# Crystals of space group Pm: formation energy and volume per atom

The table below lists formation energy and volume per atom for 10 crystals of space group Pm, calculated with SevenNet-0 in SevenNet. Unlike the other columns, mean atomic mass follows from the formula and was not calculated.

| crystal | formation energy (eV/atom) | mean atomic mass (u) | volume per atom (Å³) |
|---|---|---|---|
| Ta3AgW4 | -0.01 | 173.26 | 16.950 |
| PdPt7Si7Ge | -0.64 | 108.83 | 15.613 |
| Hf2TiSnC2O2 | -1.43 | 72.45 | 14.505 |
| Ni4Pt3IrSi8 | -0.60 | 77.31 | 13.845 |
| Ni2PdPtSi4 | -0.54 | 66.40 | 13.799 |
| Ti3Al5Co4 | -0.47 | 42.85 | 13.525 |
| Ni8SiGe7 | -0.33 | 62.88 | 13.448 |
| YInO3 | -2.49 | 50.34 | 13.416 |
| Zr2SiGeO8 | -2.63 | 34.26 | 11.004 |
| Mg6ZnCd3O10 | -2.04 | 35.42 | 10.916 |

Volume per atom ranges from 10.916 Å³ for Mg6ZnCd3O10 to 16.950 Å³ for Ta3AgW4. As a rule, volume per atom and mean atomic mass go up together here: a larger volume per atom mostly comes with a higher mean atomic mass. The tendency breaks for Hf2TiSnC2O2 and Ni4Pt3IrSi8. Although the volume per atom of Hf2TiSnC2O2 (14.505 Å³) is larger than that of Ni4Pt3IrSi8 (13.845 Å³), the mean atomic mass of Hf2TiSnC2O2 (72.45 u) is lower than that of Ni4Pt3IrSi8 (77.31 u). The 4 crystals that contain oxygen have a mean volume per atom of 12.460 Å³, the rest a mean of 14.530 Å³.